Table of volume per atom and formation energy for crystals that contain sulfur

The calculations covered 13 crystals that contain sulfur. They were done in VASP with PBE+D3(BJ). The table records the volume per atom and formation energy for each.

```
crystal              volume per atom (Å³)  formation energy (eV/atom)
NiPtS2 (R3m)                         15.8                       -0.30
Ga2Au2SeS3 (P3m1)                    21.6                       -0.18
Zr4HfSn3S16 (C2/m)                   22.3                       -1.18
TaNb3S8 (P-6m2)                      18.8                       -1.16
NbVW2Se4S4 (P-6m2)                   18.7                       -0.81
VWTeS3 (Pmn2_1)                      18.7                       -0.74
ZrS2 (CdI2 type)                     21.8                       -1.66
TiSn3Se5S3 (P3m1)                    23.4                       -0.59
Pt3Sn2Se8S2 (P-3m1)                  21.5                       -0.39
WMoS4 (R3m)                          17.3                       -0.98
ZrPtSe2S2 (C2/m)                     21.0                       -0.88
HfSn2S6 (P-3m1)                      22.2                       -0.92
ZrTi2S6 (P-3m1)                      19.3                       -1.46
```

The formation energy ranged from -1.66 eV/atom for ZrS2 to -0.18 eV/atom for Ga2Au2SeS3. No clear pattern connected volume per atom with formation energy among these crystals. The mean formation energy was -1.29 eV/atom for the 4 crystals that contain zirconium. It was -0.67 eV/atom for all other crystals. A similar volume per atom did not mean a similar formation energy. ZrS2 and Pt3Sn2Se8S2 had volume per atom values of 21.8 Å³ and 21.5 Å³, but formation energy values of -1.66 eV/atom and -0.39 eV/atom.